Computed values: mean nearest-neighbour distance and density of crystals that contain tantalum

Below are the mean nearest-neighbour distance and density of 12 crystals that contain tantalum. We calculated them with revTPSS, using VASP 6.6.1. The mean atomic mass is not a calculated result. It follows directly from the formula.

```
crystal      structure  mean atomic mass (u)  mean nearest-neighbour distance (Å)  density (g/cm³)
TaNb7C8           Fmm2                    58                                 2.26              8.4
Ti2TaSi4Ge2       C222                    59                                 2.55              6.9
Cs2TaNbO6        Fm-3m                    64                                 2.23              7.5
TaNi3Si3Ge          Pm                    64                                 2.35              8.2
TaNb7P8           Fmm2                    67                                 2.53              7.1
Ta2NbSi6          C222                    69                                 2.57              8.0
ScTaPb2O6       P4/mmm                    74                                 2.15              9.1
TaNbC2           P-3m1                    74                                 2.27             10.6
ZrTa5C6          P-3m1                    89                                 2.24             13.1
TaWMoP3           P3m1                    92                                 2.46             10.5
HfTa5C6          P-3m1                    96                                 2.23             14.2
TaRu            P4/mmm                   141                                 2.73             15.1
```

Do not look for a pattern between mean nearest-neighbour distance and density here. The table shows none.